For each of 11 films with (001) faces, the table gives the minimum direct gap, ionisation energy and electron affinity as calculated with PBEsol in VASP. Structures come from an earlier relaxation with PBE.

```
crystal	crystal structure	film	minimum direct gap (eV)	ionisation energy (eV)	electron affinity (eV)
KBr(001)	rock salt	6.7 Å	4.325	5.990	1.7
LaAsO3(001)	P2_1/m	12.1 Å	2.809	5.095	2.5
HfO2(001)	I4_1/amd	13.2 Å	3.608	5.970	2.5
YN(001)	rock salt	9.8 Å	0.202	3.250	3.0
PbS(001)	rock salt	12.0 Å	1.247	4.577	3.3
Si3Ge(001)	Cmcm	7.8 Å, H-capped	1.139	4.663	3.5
SiGe(001)	Pmma	16.8 Å, H-capped	0.744	4.606	3.9
MgTi2O5(001)	Cmcm	10.1 Å	2.512	6.174	4.0
MgGeO3(001)	C2/c	10.3 Å	2.045	6.673	4.7
AgCl(001)	rock salt	16.8 Å	2.104	5.594	4.7
PdTe2(001)	Pa-3	6.8 Å	0.432	4.938	4.8
```

The ionisation energy and the minimum direct gap broadly move together: crystals with a higher ionisation energy generally have a larger minimum direct gap. MgGeO3(001) and LaAsO3(001) run against this: MgGeO3(001) has the higher ionisation energy (6.673 eV against 5.095 eV), yet its minimum direct gap is smaller, 2.045 eV against 2.809 eV. Splitting the table, the 4 crystals that contain oxygen give a mean minimum direct gap of 2.744 eV, and the rest give 1.456 eV. The minimum direct gap of KBr(001) is the largest in the table, at 4.325 eV, and that of YN(001) the smallest, at 0.202 eV.